Crystals that contain cadmium: computed mean nearest-neighbour distance, formation energy and density

The table below covers 10 crystals that contain cadmium. Its columns give the mean nearest-neighbour distance, formation energy and density. None of these values was measured. They come from PBEsol calculations in Quantum ESPRESSO.

<table>
<tr><th>crystal</th><th>structure</th><th>mean nearest-neighbour distance (Å)</th><th>formation energy (eV/atom)</th><th>density (g/cm³)</th></tr>
<tr><td>CdHg4S5</td><td>R3m</td><td>2.5412</td><td>−0.27</td><td>7.0</td></tr>
<tr><td>Cd5Te4Se</td><td>I4/mmm</td><td>2.8949</td><td>−0.28</td><td>7.4</td></tr>
<tr><td>MgSc6CdC2</td><td>Fm-3m</td><td>2.4582</td><td>−0.42</td><td>3.8</td></tr>
<tr><td>Cd2SeS</td><td>R-3m</td><td>2.7435</td><td>−0.50</td><td>6.6</td></tr>
<tr><td>Cr2CdSe4</td><td>spinel</td><td>2.5280</td><td>−0.51</td><td>5.8</td></tr>
<tr><td>Zn3Cd2TeS4</td><td>R3m</td><td>2.4013</td><td>−0.60</td><td>4.9</td></tr>
<tr><td>Cd5SeS4</td><td>R3m</td><td>2.5349</td><td>−0.61</td><td>5.0</td></tr>
<tr><td>Zn2Cd4Se3S3</td><td>Pc</td><td>2.4561</td><td>−0.61</td><td>5.2</td></tr>
<tr><td>Zn2CdS3</td><td>I-4m2</td><td>2.3583</td><td>−0.74</td><td>4.5</td></tr>
<tr><td>K2ZnCdF6</td><td>P4/mmm</td><td>2.2225</td><td>−2.47</td><td>4.0</td></tr>
</table>

In most cases a higher density goes with a larger mean nearest-neighbour distance. Take Zn3Cd2TeS4 and MgSc6CdC2. The density of Zn3Cd2TeS4 is higher, 4.9 g/cm³ against 3.8 g/cm³. But its mean nearest-neighbour distance is smaller, 2.4013 Å against 2.4582 Å. Cd5Te4Se has the largest mean nearest-neighbour distance in the table, at 2.8949 Å. K2ZnCdF6 has the smallest mean nearest-neighbour distance, at 2.2225 Å.